# Table of mean nearest-neighbour distance, formation energy and density: crystals of three elements

Using UPET, the mean nearest-neighbour distance, formation energy and density of 8 crystals of three elements were calculated with PET-OMat-S. The results are set out in the table below.

\begin{tabular}{lrrrr}
\hline
crystal & structure & mean nearest-neighbour distance (Å) & formation energy (eV/atom) & density (g/cm³) \\
\hline
Sc3Al5N8 & Cm & 1.936 & -1.4826 & 3.3 \\
CdCu3S4 & P3m1 & 2.298 & -0.2408 & 4.6 \\
Cu2BrCl & Pmc2\_1 & 2.362 & -0.4337 & 4.7 \\
Zn2NiH4 & Cmmm & 1.694 & 0.1424 & 5.6 \\
FeNiB2 & Pmc2\_1 & 1.963 & -0.2993 & 7.1 \\
BaRu2As2 & I4/mmm & 2.654 & -0.6624 & 7.4 \\
Zr2HfN3 & P-6m2 & 2.285 & -1.7725 & 9.3 \\
Ta8Ni3Pt & I4\_122 & 2.571 & -0.2863 & 15.6 \\
\hline
\end{tabular}

- Looking down the column for formation energy, we find the highest value for Zn2NiH4 (0.1424 eV/atom) and the lowest for Zr2HfN3 (-1.7725 eV/atom).
- There is no obvious connection here between formation energy and mean nearest-neighbour distance.
- Averaged over the 3 crystals that contain nickel, the formation energy is -0.1477 eV/atom. Over the remaining crystals it is -0.9184 eV/atom.